Crystals of two elements: density, minimum optical phonon frequency and maximum zone-centre phonon frequency without LO shift

This page collects calculated density, minimum optical phonon frequency and maximum zone-centre phonon frequency without LO shift for 13 crystals of two elements. The calculations used PBEsol+D3(BJ) in GPAW.

| crystal | structure | density (g/cm³) | min. optical phonon at Γ (cm⁻¹) | max. phonon at Γ, no LO shift (cm⁻¹) |
|---|---|---|---|---|
| BN | wurtzite | 3.544 | 469.6 | 1125.45 |
| SiC | P6_3mc | 3.259 | 188.0 | 924.89 |
| GaN | wurtzite | 5.963 | 131.7 | 713.61 |
| InN | wurtzite | 7.072 | 82.4 | 579.90 |
| Ga4C | Pm-3m | 6.212 | -70.5 | 460.43 |
| LiZn | Fd-3m | 4.583 | 167.3 | 449.18 |
| LiAl3 | Cu3Au type | 2.361 | 228.6 | 394.26 |
| LiAl | Fd-3m | 1.862 | 291.9 | 394.03 |
| LiGa | Fd-3m | 4.531 | 190.8 | 391.50 |
| GaS | P6_3/mmc | 4.098 | 28.4 | 378.81 |
| LiGa3 | Cu3Au type | 5.842 | 105.8 | 344.17 |
| SrGa2 | P6/mmm | 5.185 | 73.6 | 237.89 |
| GaSb | wurtzite | 5.768 | 32.0 | 233.50 |

- InN has the highest density here (7.072 g/cm³). LiAl has the lowest (1.862 g/cm³).
- Crystals with a higher minimum optical phonon frequency mostly have a lower density.
- The tendency does not hold for GaN compared with GaS. GaN has the higher minimum optical phonon frequency, 131.7 cm⁻¹ against 28.4 cm⁻¹. Its density of 5.963 g/cm³ is still higher than the 4.098 g/cm³ of GaS.
- Averaged over the 7 crystals that contain gallium, the density is 5.371 g/cm³. For the rest it is 3.780 g/cm³.

Negative values in the phonon table stand for imaginary frequencies. An imaginary frequency means the structure is not stable in this form.